The density, density of states near the Fermi level and mean nearest-neighbour distance of crystals that contain molybdenum compared

For this exercise we take 18 crystals that contain molybdenum and tabulate their density, density of states near the Fermi level and mean nearest-neighbour distance, values that were calculated with HSEsol using the unnamed code. Note that the column for the mean atomic mass comes from the formula alone and not from the calculations.

| crystal | structure | density (g/cm³) | mean atomic mass (u) | DOS within 0.2 eV of the Fermi level (states/eV per atom) | mean nearest-neighbour distance (Å) |
|---|---|---|---|---|---|
| RuMo | Pmma | 11.65 | 98.5 | 0.8 | 2.636 |
| RuMo2 | I4/mmm | 11.08 | 97.7 | 0.8 | 2.635 |
| CoMo | Pmma | 10.60 | 77.4 | 0.6 | 2.530 |
| NiMo | Pmma | 10.33 | 77.3 | 0.6 | 2.544 |
| IrMo | Pmma | 16.80 | 144.1 | 0.5 | 2.684 |
| Al3Mo4 | P6/mmm | 7.64 | 66.4 | 0.5 | 2.524 |
| Ni3Mo | Pmmn | 10.15 | 68.0 | 0.4 | 2.433 |
| TiMoN | Imma | 7.57 | 52.6 | 0.4 | 2.016 |
| WMoN | Imma | 13.84 | 97.9 | 0.4 | 2.094 |
| TiRu2MoN4 | P3m1 | 8.62 | 50.2 | 0.4 | 2.017 |
| TiV2MoN4 | P3m1 | 7.10 | 37.7 | 0.3 | 2.057 |
| MoB | Cmcm | 8.85 | 53.4 | 0.3 | 2.067 |
| MoAs | Pnma | 9.11 | 85.4 | 0.3 | 2.515 |
| TiNb2MoN4 | P3m1 | 8.02 | 48.2 | 0.3 | 2.156 |
| Nb4MoC2N3 | P-6m2 | 8.43 | 53.4 | 0.3 | 2.193 |
| MoSi2 | Cmcm | 6.36 | 50.7 | 0.3 | 2.554 |
| MoB | I4_1/amd | 8.86 | 53.4 | 0.3 | 2.073 |
| Ti2MoSi4Ge2 | C222 | 5.97 | 49.9 | 0.2 | 2.526 |

As a rule, though not without exceptions, a higher density goes together with a higher mean atomic mass in this table. One exception is TiRu2MoN4 compared with Al3Mo4. Its density of 8.62 g/cm³ exceeds the 7.64 g/cm³ of Al3Mo4, while its mean atomic mass of 50.2 u is lower than the 66.4 u of Al3Mo4.

The density of Al3Mo4 is lower than that of TiRu2MoN4 even though Al3Mo4 has the heavier atoms. This is explained by the volume per atom, which is 14.42 Å³ for Al3Mo4 and only 9.67 Å³ for TiRu2MoN4. Because density equals mean atomic mass over volume per atom, the extra room taken by each atom of Al3Mo4 more than cancels its extra mass. Among the crystals, 5 contain titanium. Their mean density is 7.46 g/cm³, against 10.28 g/cm³ for the others.